Here we look at 11 films with (101) faces. For each one, the table gives the density of states near the Fermi level and work function as calculated with LDA using VASP 6.6.1. Before these calculations, the crystal structures had been relaxed with PBE.

```
crystal         crystal structure                    film  DOS within 0.2 eV of the Fermi level (states/eV per atom)  work function (eV)
CrSb2(101)                 I4/mcm                  10.8 Å                                                      0.873                4.58
Zr2Ni(101)                 I4/mcm                  10.2 Å                                                      1.216                3.79
PdPb2(101)                 I4/mcm                   9.1 Å                                                      0.594                4.26
CuO(101)                 P4_2/mmc                  10.2 Å                                                      0.630                5.89
CoNiSi4(101)               P4/mmm                  12.4 Å                                                      0.270                5.13
NbNiSi(101)              P4_2/mmc                  13.2 Å                                                      0.933                3.78
ZnPd(101)                  P4/mmm                   4.4 Å                                                      0.324                4.91
CsMn2P2(101)               I4/mmm                  11.1 Å                                                      0.692                3.98
TiH2(101)                  I4/mmm                   5.1 Å                                                      0.738                4.53
CaCo2As2(101)              I4/mmm                   7.5 Å                                                      0.643                4.70
SrFe2BiAs(101)                  –  8 Å, Bi at the surface                                                      0.986                4.40
```

One trend stands out: when the density of states near the Fermi level is higher, the work function is in most cases smaller. Not every pair follows it. Compare CrSb2(101) and PdPb2(101): the density of states near the Fermi level of CrSb2(101) is 0.873 states/eV per atom, that of PdPb2(101) is 0.594 states/eV per atom, but for the work function we find 4.58 eV for CrSb2(101) and 4.26 eV for PdPb2(101), so the work function of CrSb2(101) is larger.

A second exception appears when we compare CuO(101) with ZnPd(101). Of the two, CuO(101) has the higher density of states near the Fermi level (0.630 states/eV per atom against 0.324 states/eV per atom), yet its work function is larger than that of ZnPd(101) (5.89 eV against 4.91 eV). Among these crystals, CuO(101) has the largest work function (5.89 eV). The smallest value, 3.78 eV, is found for NbNiSi(101).